Quantum ESPRESSO was used with PBEsol to calculate the density and mean nearest-neighbour distance of the 10 crystals that contain mercury tabulated below. Not every crystal in this data set has necessarily been made. The calculations do not settle that question, and some entries are purely theoretical.

| crystal | structure | density (g/cm³) | mean nearest-neighbour distance (Å) |
|---|---|---|---|
| BeHg3O4 | I-42m | 10.06 | 1.8819 |
| Cr12CdHgGe2 | Fm-3 | 9.02 | 2.2138 |
| TiHgO3 | R-3c | 8.68 | 2.0255 |
| HgPbF4 | P4/mmm | 8.64 | 2.4450 |
| MgZn2Cd2HgO6 | Cm | 6.69 | 2.0417 |
| CdHg2S3 | I-4m2 | 6.68 | 2.5375 |
| Cd2HgTe3 | Pm | 6.49 | 2.8161 |
| Cd3HgSe4 | Pm | 6.24 | 2.6386 |
| Zn5HgTe3S3 | P3m1 | 5.68 | 2.4498 |
| VAl4HgSe8 | F-43m | 5.33 | 2.5265 |

Crystals with a larger mean nearest-neighbour distance generally have a lower density, although the pattern is not without exceptions. One counter-example is Cd2HgTe3, whose mean nearest-neighbour distance of 2.8161 Å is larger than the 2.5265 Å of VAl4HgSe8. Even so, its density is higher, at 6.49 g/cm³ compared with 5.33 g/cm³. At 10.06 g/cm³, the density of BeHg3O4 is the highest in the table, whereas that of VAl4HgSe8, at 5.33 g/cm³, is the lowest.